## The minimum direct gaps of crystals that contain rubidium

Calculated minimum direct gaps are given for 11 crystals that contain rubidium. The calculations were done with G0W0@PBE in ABINIT. The crystal structures were relaxed beforehand with PBEsol. This is a different method. The mean atomic mass was not calculated here. It is given by the chemical formula alone.

| crystal | structure | minimum direct gap (eV) | mean atomic mass (u) |
|---|---|---|---|
| RbH | rock salt | 5.254 | 43.24 |
| RbNbO3 | cubic perovskite | 2.769 | 45.27 |
| RbNbO3 | P4mm | 4.221 | 45.27 |
| RbCdF3 | cubic perovskite | 7.859 | 50.97 |
| CsRbH2 | P4/mmm | 4.841 | 55.10 |
| Rb2O | antifluorite | 3.422 | 62.31 |
| RbInBrCl | P4mm | 4.368 | 78.91 |
| RbBr | P6_3/mmc | 6.704 | 82.69 |
| CsRbIBr | P4/mmm | 6.009 | 106.30 |
| RbGeI3 | cubic perovskite | 0.753 | 107.76 |
| RbAuSe | Cmcm | 3.098 | 120.47 |

At the top of the range in minimum direct gap stands RbCdF3, with 7.859 eV. At the bottom stands RbGeI3, with 0.753 eV. The minimum direct gap and the mean atomic mass are not related in any clear way here.